# Calculated band gap and net spin moment per atom of crystals that contain bismuth

In this round I calculated band gap and net spin moment per atom for 7 crystals that contain bismuth using VASP with HSE06, and I list the values here. I did not relax the structures in this step. They come from an earlier relaxation with PBE.

```
crystal	structure	band gap (eV)	net moment per atom (μB)
Mn2BiSbO6	R3	0.00	0.80
GdPtBi	half-Heusler	0.00	2.35
InFe2BiO6	R3	2.73	0.00
Mn2BiI	P-6m2	1.16	0.00
AlRuBi2O6	R3	0.00	0.10
FeRuBi2O6	Cm	0.00	0.60
AlFe2BiO6	R3	2.61	0.00
```

As far as I can see, the band gap tends to run against the net spin moment per atom: where the net spin moment per atom is larger, the band gap is usually smaller.